### Computed formation energy and mean nearest-neighbour distance of crystals that contain hafnium

The formation energy and mean nearest-neighbour distance in the following table were computed in CP2K 2026.2 with PBEsol, for 17 crystals that contain hafnium.

```
crystal,structure,formation energy (eV/atom),mean nearest-neighbour distance (Å)
Hf3Nb2Se10,I4/mmm,-0.722,2.769
HfTaAl4,F-43m,-0.294,2.733
Hf2TiTaSi4,Pmmm,-0.503,2.619
HfTi3Si2Ge2,Pm,-0.724,2.556
HfSnS4,Imma,-0.972,2.551
HfTiSe2S2,C2,-1.010,2.329
ZrHfPb2O6,P4/mmm,-2.615,2.233
BaSrHf2O6,Fm-3m,-3.525,2.233
HfTa2MoC4,Pmm2,-0.643,2.203
HfNbC,R3m,-0.651,2.196
SrHfO3,I4/mcm,-3.540,2.172
Sr4Hf3NbO12,P-1,-3.364,2.150
Zr3HfO8,C222,-3.512,2.061
HfO2,P2_1/c,-3.738,2.053
Hf3SnO8,I-42m,-3.128,2.037
Hf3TiO8,C222,-3.527,1.996
Hf2SiPbO8,I-4m2,-2.579,1.892
```

The formation energy ranges from -3.738 eV/atom for HfO2 to -0.294 eV/atom for HfTaAl4. As a rule, a higher formation energy goes with a larger mean nearest-neighbour distance in this table, with some exceptions. Compare Hf2SiPbO8 and SrHfO3: the formation energy is higher for Hf2SiPbO8 (-2.579 eV/atom, against -3.540 eV/atom), but the mean nearest-neighbour distance is smaller (1.892 Å, against 2.172 Å).

Some of these crystals exist only on paper, and calculations like these don't show which of them can actually be made.